# How crystals that contain silicon compare in elastic constant C12 and mean nearest-neighbour distance

For 10 crystals that contain silicon, we calculated the elastic constant C12 and mean nearest-neighbour distance. The calculations used PBEsol and were carried out in VASP 6.6.1.

| crystal | structure | C12 (GPa) | mean nearest-neighbour distance (Å) |
|---|---|---|---|
| MnFe2Si | Heusler | 253.0 | 2.391 |
| Co3PtSi4 | R3 | 172.6 | 2.342 |
| ThNi2Si2 | I4/mmm | 103.4 | 2.477 |
| CrSi2 | P6_422 | 73.6 | 2.453 |
| VSi2 | P6_422 | 62.1 | 2.471 |
| HfSiTe | P4/nmm | 52.1 | 2.744 |
| SrSi2 | P4_132 | 52.0 | 2.664 |
| SiGe | rock salt | 42.0 | 2.589 |
| SrMgSi | P4/nmm | 15.7 | 2.953 |
| Rb2PtSi2 | P-3m1 | 12.3 | 2.696 |

The elastic constant C12 spans a range from 12.3 GPa for Rb2PtSi2 to 253.0 GPa for MnFe2Si. In most cases, the crystals with the larger mean nearest-neighbour distance show the lower elastic constant C12. The tendency does not hold for HfSiTe and SiGe. Of the two, HfSiTe has the larger mean nearest-neighbour distance, at 2.744 Å compared with 2.589 Å. But its elastic constant C12 of 52.1 GPa is higher than the 42.0 GPa of SiGe.